Calculated band gap and ionisation energy for films with (010) faces

This update covers 11 films with (010) faces, with the band gap and ionisation energy of each calculated with PBE0@PBE in GPAW 26.7.0. Before these calculations, we relaxed all structures with PBEsol.

| crystal | crystal structure | film | band gap (eV) | ionisation energy (eV) |
|---|---|---|---|---|
| LaTaO4(010) | C2/c | 17.1 Å | 6.48 | 8.49 |
| Si2N2O(010) | Cmc2_1 | 8.3 Å | 5.23 | 7.87 |
| SiGeN2O(010) | Cc | 8.5 Å | 4.53 | 7.85 |
| LiGaS2(010) | Pna2_1 | 15.8 Å | 4.80 | 7.51 |
| Zn2SeS(010) | Cm | 5.8 Å | 4.30 | 7.11 |
| HfSnS4(010) | Pc | 18.9 Å | 1.89 | 6.85 |
| CsI3(010) | Pnma | 6.8 Å | 3.52 | 6.80 |
| GaInN2(010) | Cm | 5.0 Å | 2.36 | 6.55 |
| Al3AsP2(010) | Imm2 | 5.9 Å | 1.45 | 6.16 |
| Na2CdSnSe4(010) | C2/m | 9.9 Å | 1.95 | 5.84 |
| ZrO2(010) | P2_1/c | 10.4 Å | 4.19 | 5.16 |

Where the band gap is larger, the ionisation energy is usually higher too. ZrO2(010) and HfSnS4(010) go against this. The band gap of ZrO2(010) is larger (4.19 eV versus 1.89 eV), but its ionisation energy, 5.16 eV, is lower than the 6.85 eV of HfSnS4(010). The ionisation energy is highest for LaTaO4(010) and lowest for ZrO2(010), with values of 8.49 eV and 5.16 eV.